Calculated values of density of states near the Fermi level and work function for films with (001) faces that contain antimony

We calculated the density of states near the Fermi level and work function of 8 films with (001) faces that contain antimony with PBEsol, using VASP 6.6.1, and collect the results in the table below. The geometries underlying these results were relaxed with PBE in a preceding step.

| crystal | crystal structure | film | DOS within 0.2 eV of the Fermi level (states/eV per atom) | work function (eV) |
|---|---|---|---|---|
| Fe2CuAuSb2(001) | – | 8 Å, Sb at the surface | 1.2 | 4.23 |
| Ti2Sb(001) | – | 12 Å, Sb at the surface | 1.1 | 4.22 |
| FeSb2(001) | Pnnm | 8.3 Å | 1.0 | 4.36 |
| Nb5Sb4(001) | I4/m | 3.6 Å | 0.9 | 4.29 |
| Cr3SbP2(001) | – | 9 Å, Sb at the surface | 0.8 | 4.71 |
| MnCrAlSb(001) | P2_1 | 9.9 Å | 0.8 | 4.25 |
| InSb2(001) | – | 7 Å, Sb at the surface | 0.8 | 4.63 |
| ScSb(001) | rock salt | 14.7 Å | 0.2 | 4.38 |

The work function and the density of states near the Fermi level are inversely correlated: where the work function is larger, the density of states near the Fermi level is usually lower. This trend is not without exceptions. FeSb2(001) has a larger work function than MnCrAlSb(001) (4.36 eV against 4.25 eV), yet its density of states near the Fermi level is higher (1.0 states/eV per atom against 0.8 states/eV per atom).